**Computed formation energy and density across crystals that contain germanium**

Table of formation energy and density, calculated with PBEsol in SIESTA, covering 6 crystals that contain germanium. The column of mean atomic mass was worked out from the formulae, not calculated.

| crystal | structure | formation energy (eV/atom) | density (g/cm³) | mean atomic mass (u) |
|---|---|---|---|---|
| Si2Ge4Sn3C | Cm | 0.28 | 5.133 | 71.48 |
| In6GeS | P-6m2 | 0.08 | 5.480 | 99.20 |
| Si4GeC3 | P3m1 | 0.06 | 3.489 | 27.63 |
| GeSn2Te3 | P-3m1 | -0.24 | 6.422 | 115.47 |
| YNiGe3 | Cmmm | -0.64 | 6.830 | 73.10 |
| Cd2CuGeO4 | Cm | -0.90 | 6.337 | 53.12 |

Most crystals with a higher formation energy have a lower density, but the trend is not strict. Against the trend, Si2Ge4Sn3C has a density of 5.133 g/cm³, higher than the 3.489 g/cm³ of Si4GeC3, even though its formation energy of 0.28 eV/atom is higher than the 0.06 eV/atom of Si4GeC3. Range of density: from 3.489 g/cm³ for Si4GeC3 up to 6.830 g/cm³ for YNiGe3.